### Summary of band gap on the k-point mesh and maximum atomic spin moment across crystals that contain lutetium

I've put the band gap on the k-point mesh and maximum atomic spin moment of 7 crystals that contain lutetium into the table below. The figures come from r2SCAN calculations run in VASP. For the geometries, I used structures that had been relaxed with PBE+U beforehand. A gap below 0.1 eV counts as zero.

```
crystal,structure,gap on the k-point mesh (eV),max. spin moment of an atom (μB)
LuMn6FeO12,C2/m,0.00,3.9
LuZn4FeO7,P6_3/mmc,0.35,4.1
Lu2Fe2O5,Pbam,0.62,3.5
Lu2CoO4,Pnma,1.32,2.6
Lu3Mn2O7,I4/mmm,0.00,4.0
Ba2LuVO6,Fm-3m,1.65,0.0
SrLuFe4O7,Cc,0.29,3.9
```

The mean band gap on the k-point mesh is 0.32 eV for the 4 crystals that contain iron and 0.99 eV for all the others. In most cases a larger maximum atomic spin moment goes with a smaller band gap on the k-point mesh, although there are exceptions. LuZn4FeO7 has a larger maximum atomic spin moment than LuMn6FeO12 (4.1 μB against 3.9 μB), but its band gap on the k-point mesh, 0.35 eV, is larger than that of LuMn6FeO12, 0.00 eV.